Calculated minimum optical phonon frequency, mean nearest-neighbour distance and Fermi velocity for crystals of two elements

Below you'll find minimum optical phonon frequency, mean nearest-neighbour distance and Fermi velocity for 10 crystals of two elements. These are calculated values (BLYP, run in SIESTA 5.4.2). The mean atomic mass doesn't come out of the calculations at all. It is fixed by the formula.

```
crystal	min. optical phonon at Γ (cm⁻¹)	mean nearest-neighbour distance (Å)	mean Fermi velocity (×10⁵ m/s)	mean atomic mass (u)
ZnCu (Pmma)	85.36	2.59	12.12	64.5
HfTi3 (P4/mmm)	90.02	2.95	2.68	80.5
MgZn (Pmma)	101.04	2.84	9.74	44.8
Ti3Ag (Cu3Au type)	130.94	2.93	1.66	62.9
Ti3Cu (Cu3Au type)	136.32	2.84	1.68	51.8
NbW (Cmmm)	156.47	2.83	7.34	138.4
Li3Ag (Fm-3m)	156.66	2.80	7.59	32.2
VB2 (P6/mmm)	412.45	1.95	4.46	24.2
MoC (WC type)	472.86	2.23	5.32	54.0
WC (WC type)	508.86	2.23	5.08	97.9
```

Of all the crystals listed, WC has the highest minimum optical phonon frequency and ZnCu the lowest minimum optical phonon frequency: 508.86 cm⁻¹ and 85.36 cm⁻¹, respectively. There is a general tendency for the mean nearest-neighbour distance to be smaller where the minimum optical phonon frequency is higher, with some exceptions. Ti3Cu doesn't fit that tendency. Its minimum optical phonon frequency is higher than that of ZnCu (136.32 cm⁻¹ against 85.36 cm⁻¹), yet its mean nearest-neighbour distance is larger (2.84 Å against 2.59 Å).